## Computed lattice parameter c, band gap and volume per atom across crystals of space group I-42m that contain nitrogen

Below are 11 crystals of space group I-42m that contain nitrogen with their lattice parameter c, band gap and volume per atom, each calculated in the unnamed plane-wave code using PBEsol.

| crystal | c (Å) | band gap (eV) | volume per atom (Å³) |
|---|---|---|---|
| In4CN2O | 10.2048 | 0.0 | 15.879 |
| ZnGa2SnN4 | 9.3140 | 0.7 | 12.336 |
| HfZnGa2N4 | 9.4432 | 2.2 | 12.289 |
| Ga4CN2O | 9.1987 | 1.6 | 11.754 |
| ZnGa2GeN4 | 8.8776 | 1.6 | 11.331 |
| MgGa2SiN4 | 8.4986 | 2.8 | 10.973 |
| Al4CN2O | 8.9797 | 1.9 | 10.850 |
| ZnGa2SiN4 | 8.6417 | 2.5 | 10.775 |
| AlFe6AsN2 | 7.6410 | 0.0 | 10.039 |
| AlFe6PN2 | 7.5867 | 0.0 | 9.772 |
| BeAl2SiN4 | 8.4617 | 3.3 | 9.426 |

Sorting by volume per atom roughly sorts by lattice parameter c too: the larger the volume per atom, the larger the lattice parameter c, on the whole. Not every pair follows the rule. The volume per atom of ZnGa2SnN4 is larger than that of HfZnGa2N4, 12.336 Å³ against 12.289 Å³, yet its lattice parameter c, 9.3140 Å, is smaller than that of HfZnGa2N4, 9.4432 Å. The 4 crystals that contain aluminium have a mean lattice parameter c of 8.1673 Å, the rest 9.1684 Å.

As a rule, PBEsol gives band gaps that are smaller than measured ones. Not every crystal here is known to be makeable. Calculations of this kind cannot settle that, and some of the structures exist only on paper.